Table of ionisation energy, electron affinity and band gap for films that contain aluminium

Listed below are 9 films that contain aluminium with their ionisation energy, electron affinity and band gap. All values were calculated with r2SCAN+D3(BJ) in VASP. Before these calculations, the structures were relaxed with r2SCAN.

```
crystal,crystal structure,film,ionisation energy (eV),electron affinity (eV),band gap (eV)
AlAs(110),zinc blende,18.1 Å,5.61,4.29,1.3
AlGaSbAs(11-20),R3m,6.3 Å,5.17,4.82,0.4
Al3SbPN(010),Cm,3.6 Å,5.78,3.63,2.2
Al5SbAs3P(010),Cm,8.1 Å,5.59,4.11,1.5
AlInSbP(11-20),R3m,8.5 Å,5.31,3.92,1.4
AlN(110),zinc blende,12.4 Å,5.84,2.59,3.3
Al4SbAs2P(11-20),P3m1,10.2 Å,5.21,3.81,1.4
AlGa2As3(11-20),P3m1,10.0 Å,5.32,4.23,1.1
Al2GaSb2As(100),Imm2,10.7 Å,5.15,4.20,0.9
```

A tendency can be seen for the ionisation energy to be higher where the band gap is larger. An exception is seen with Al4SbAs2P(11-20) and AlGa2As3(11-20): Al4SbAs2P(11-20) has the larger band gap (1.4 eV against 1.1 eV), yet its ionisation energy (5.21 eV) is lower than that of AlGa2As3(11-20) (5.32 eV). Of all crystals listed, AlN(110) has the highest ionisation energy, at 5.84 eV, and Al2GaSb2As(100) the lowest, at 5.15 eV. A mean ionisation energy of 5.21 eV is found for the 3 crystals that contain gallium, compared with 5.56 eV for the rest.